Band gaps of crystals of three elements

This table gives calculated values of the band gaps for 6 crystals of three elements. The calculations used DD-r2SCANH as implemented in the unnamed plane-wave code. All structures used here had previously been relaxed with rVV10. Unlike the other columns, the mean atomic mass is not calculated but taken from the formula of each crystal.

```
crystal          mean atomic mass (u)  band gap (eV)
Zn2HgS3 (P1)                     71.3            1.9
HgH6C2 (P2_1/c)                  25.6            6.6
MgH6C2 (P2_1/c)                   6.0            6.4
Zn5HgS6 (P1)                     60.0            2.3
ZnHg2S3 (P1)                     93.8            2.0
ZnH6C2 (P2_1/c)                  10.6            7.0
```

The band gap ranges from 1.9 eV for Zn2HgS3 to 7.0 eV for ZnH6C2. Crystals with a larger band gap tend to have a lower mean atomic mass. One counterexample is HgH6C2, whose band gap of 6.6 eV is larger than that of MgH6C2 (6.4 eV), although its mean atomic mass, 25.6 u, is higher than the 6.0 u of MgH6C2. On average, the band gap is 2.1 eV for the 3 crystals that contain sulfur and 6.7 eV for the rest.